### Crystals of three elements: formation energy, density and volume per atom

The formation energy, density and volume per atom in this table come from r2SCAN calculations in the unnamed code and cover 11 crystals of three elements. The mean atomic mass is not a calculated result. It follows from the formula.

```
crystal,structure,formation energy (eV/atom),density (g/cm³),mean atomic mass (u),volume per atom (Å³)
BaMo3Se3,P6_3/m,-0.9829,6.91,95,22.7
LiAsF6,R-3,-2.4880,3.05,24,13.3
SnSiO4,P-42_1m,-2.2569,5.94,35,9.8
Ga3AsN2,Cmc2_1,-0.4041,6.01,52,14.4
Zn6SeS5,C2/m,-0.6549,5.25,53,16.6
Cu2AgSn,Cmcm,0.0889,9.35,88,15.7
TiWO4,Pmn2_1,-2.6359,7.58,49,10.8
Ni2SnBi,P-6m2,-0.0896,10.26,111,18.0
Li2ZnAl,F-43m,-0.2349,3.00,27,14.7
Ti2CS,P6_3/mmc,-1.4738,4.66,35,12.5
Ga2AgAs2,Cmmm,0.1652,6.77,79,19.5
```

Where the volume per atom is larger, the mean atomic mass is usually higher too. One exception is Li2ZnAl: its volume per atom is larger than that of TiWO4 (14.7 Å³ against 10.8 Å³), yet its mean atomic mass is lower (27 u against 49 u).